Formation energy and density of states near the Fermi level of crystals that contain nitrogen

The table lists the formation energy and density of states near the Fermi level of 8 crystals that contain nitrogen. All values were calculated with optB88-vdW in SIESTA.

```
crystal   structure  formation energy (eV/atom)  DOS within 0.2 eV of the Fermi level (states/eV per atom)
BN          WC type                      0.9595                                                       0.23
In4SbN3        P3m1                     −0.0130                                                       0.21
Li2PbAsN     P4/mmm                     −0.2074                                                       0.65
BaN2           C2/c                     −0.9775                                                       0.51
Ti2NbN3        Immm                     −1.9256                                                       0.44
HfN       rock salt                     −2.1334                                                       0.31
ZrTi4N5        I4/m                     −2.1497                                                       0.44
TiN       rock salt                     −2.1910                                                       0.43
```

The formation energy is highest for BN, with 0.9595 eV/atom. It is lowest for TiN, with −2.1910 eV/atom. Knowing the density of states near the Fermi level of a crystal in this table says little about its formation energy. The mean formation energy is −2.0888 eV/atom for the 3 crystals that contain titanium. It is −0.4744 eV/atom for the remaining ones.